Crystals that contain magnesium: calculated elastic constant C12 and band gap

The table lists the elastic constant C12 and band gap of 15 crystals that contain magnesium. All values were calculated with PBEsol in the unnamed plane-wave code.

```
crystal     structure  C12 (GPa)  band gap (eV)
LaMg        CsCl type       30.9           0.00
MgScCu2       Heusler       72.0           0.00
MgSc        CsCl type       44.2           0.00
MgBi2O6      P4_2/mnm      112.9           0.00
LaMg2Zn2       I4/mmm       70.5           0.00
MgZr2BrN3      P4/mmm      104.8           0.00
MgZn5Te5S        P3m1       36.8           0.58
MgCdSe2         P-3m1       52.4           0.70
Mg3ZnSn2O8       R-3m      111.5           1.25
Mg2TeSe           R3m       31.4           1.67
Mg3SeO6           R-3       80.6           2.57
Mg5ZnO6        P4/mmm       58.4           2.77
Mg2GeO4         P-3m1       71.9           3.44
Mg2TiO4        spinel      114.0           4.55
SrMgF4         P4/mmm       72.5           5.74
```

Within this table, the elastic constant C12 and the band gap show no evident correlation. The elastic constant C12 is almost identical for MgScCu2 (72.0 GPa) and Mg2GeO4 (71.9 GPa). The band gap, by contrast, is 0.00 eV for MgScCu2 and 3.44 eV for Mg2GeO4.